The table below lists the density and effective hole mass of 9 crystals that contain sodium, calculated with vdW-DF-C09 in SIESTA 5.4.2.

```
crystal     structure  density (g/cm³)  hole mass (mₑ)
NaGaSe2          R-3m            4.758            0.50
BaNa2SiTe4      I-42m            4.425            0.70
BaNa2SiSe4      I-42m            3.985            0.98
NaScTi2O6      P4/mmm            3.914            1.15
BaNa2SiS4       I-42m            2.926            1.22
NaN3             R-3m            1.887            2.05
NaCNO             R3m            1.950            2.27
Na2NbSbO6         R-3            4.963            3.32
Na2NbBiO6          R3            5.767            6.26
```

The lowest density is obtained for NaN3 (1.887 g/cm³) and the highest density for Na2NbBiO6 (5.767 g/cm³). When density is compared with effective hole mass, no clear pattern is found for these crystals. A steady increase in density is seen when one element is replaced by the next one down its group: BaNa2SiS4 2.926 g/cm³, BaNa2SiSe4 3.985 g/cm³, BaNa2SiTe4 4.425 g/cm³. Not all of these crystals are necessarily accessible in practice. Such calculations cannot show this, and some of the structures are hypothetical.